Band gap, density and formation energy of crystals of space group R3

VASP calculations at the PBEsol level were carried out for 14 crystals of space group R3, and the resulting band gap, density and formation energy are tabulated below. The mean atomic mass given in the table is derived from the formula, not from the calculations.

```
crystal      band gap (eV)  density (g/cm³)  mean atomic mass (u)  formation energy (eV/atom)
KV2HO6                 2.2             3.19                 23.80                       -2.03
NaLiTaNbS6             0.8             4.15                 49.61                       -0.94
MgZn5Se6               1.4             4.95                 68.75                       -0.75
Sc3AlGa4O12            4.1             5.12                 31.64                       -2.69
YSc2InO6               3.8             5.17                 38.96                       -3.12
TiZn2GeO6              2.6             5.84                 34.73                       -2.05
Al3In3WO12             2.8             6.39                 42.17                       -2.25
FeNi3Si4               0.0             6.55                 43.03                       -0.60
MgHgGeSnO6             1.3             7.45                 51.22                       -1.68
Fe2BiSbO6              0.0             7.73                 53.84                       -1.26
TiAg2WO6               1.4             7.90                 54.34                       -1.79
InNi2BiO6              0.0             8.30                 53.72                       -1.11
Fe3Co3Pd               0.0             9.31                 64.39                        0.07
Ir4Si3Ge               0.0            14.21                115.72                       -0.53
```

Averaged over the 3 crystals that contain iron, the band gap is 0.0 eV. For the other crystals the average is 1.9 eV. Where the formation energy is higher, the band gap is, as a rule, smaller. This tendency is not followed by MgZn5Se6 and Fe2BiSbO6. Although MgZn5Se6 has the higher formation energy (-0.75 eV/atom against -1.26 eV/atom), its band gap is larger (1.4 eV against 0.0 eV).